# Calculated density of states near the Fermi level and work function of films with (010) faces

Calculations with r2SCAN in VASP 6.6.1 give the density of states near the Fermi level and work function of the 10 films with (010) faces listed below. The crystal structures had been relaxed with PBEsol before these calculations.

```
crystal,crystal structure,film,DOS within 0.2 eV of the Fermi level (states/eV per atom),work function (eV)
Ti5Ni3Pt2(010),–,"10 Å, Pt at the surface",1.0,4.72
TiSi(010),Cmmm,8.2 Å,0.7,3.56
TiAs2(010),Pnnm,16.4 Å,0.5,4.88
TaWSi2Ge2(010),Amm2,7.0 Å,0.6,4.28
CoPt2Ir(010),–,"8 Å, Co at the surface",1.0,4.96
NiCu2Pt(010),C2/m,3.9 Å,1.4,4.69
TiAl3NiPt(010),Amm2,5.8 Å,0.6,4.51
NiSi2SbP2(010),–,"11 Å, Sb at the surface",0.4,4.65
PdPtSiGe(010),P2_1/m,5.4 Å,0.5,4.71
Al3Ni(010),C2/m,8.3 Å,0.4,4.37
```

The work function ranges from 3.56 eV for TiSi(010) to 4.96 eV for CoPt2Ir(010). Knowing the density of states near the Fermi level of a crystal here says little about its work function. The 4 crystals that contain silicon have a mean work function of 4.30 eV, the others one of 4.69 eV.